# Calculated elastic constant C12, transverse speed of sound and Young's modulus for crystals of four elements

The table below holds elastic constant C12, transverse speed of sound and Young's modulus for 16 crystals of four elements. All values were calculated with MACE-MPA-0 using MACE.

| crystal | C12 (GPa) | transverse speed of sound (km/s) | Young's modulus (GPa) |
|---|---|---|---|
| ZrHfMo2N4 (P4/mmm) | 288 | 3.1 | 241.7 |
| TiTaWN3 (P-6) | 287 | 2.3 | 181.5 |
| Nb2VCN2 (P-6m2) | 191 | 3.8 | 278.3 |
| TiNi3Ru3Mo (P4mm) | 164 | 3.1 | 239.7 |
| Ni2CuTeO6 (R3) | 144 | 2.4 | 96.7 |
| Zn2GePbO6 (R3) | 138 | 3.0 | 171.5 |
| SrSc2SnO6 (R3) | 111 | 3.6 | 161.0 |
| Y2SnPbO6 (R-3) | 106 | 2.7 | 116.8 |
| MnFeBi2O6 (R-3) | 99 | 2.4 | 119.6 |
| Ba3TiSn2O9 (P4/mmm) | 83 | 3.6 | 217.3 |
| Sr2ZrPbO6 (Fm-3m) | 78 | 3.3 | 170.7 |
| In6As3P2N (P31m) | 52 | 2.1 | 61.9 |
| La3PrCl4O4 (I4mm) | 43 | 2.4 | 79.4 |
| InB2As2P (P3m1) | 37 | 2.4 | 77.5 |
| LaLuBiAs (R3m) | 35 | 2.0 | 86.1 |
| Cd6TeSe3S2 (P3m1) | 34 | 1.6 | 35.8 |

The highest transverse speed of sound belongs to Nb2VCN2 (3.8 km/s) and the lowest to Cd6TeSe3S2 (1.6 km/s). Where the Young's modulus is higher, the transverse speed of sound is mostly higher too. Counterexample: Young's modulus of TiTaWN3 is higher than that of Y2SnPbO6 (181.5 GPa, 116.8 GPa), yet the transverse speed of sound of TiTaWN3 is lower (2.3 km/s, 2.7 km/s). One more deviation concerns ZrHfMo2N4 and SrSc2SnO6. Of the two, ZrHfMo2N4 has the higher Young's modulus, 241.7 GPa to 161.0 GPa. Its transverse speed of sound (3.1 km/s) is nevertheless lower than that of SrSc2SnO6 (3.6 km/s).

Whether every crystal listed here can be synthesized is not settled by calculations of this kind, and some are known only on paper.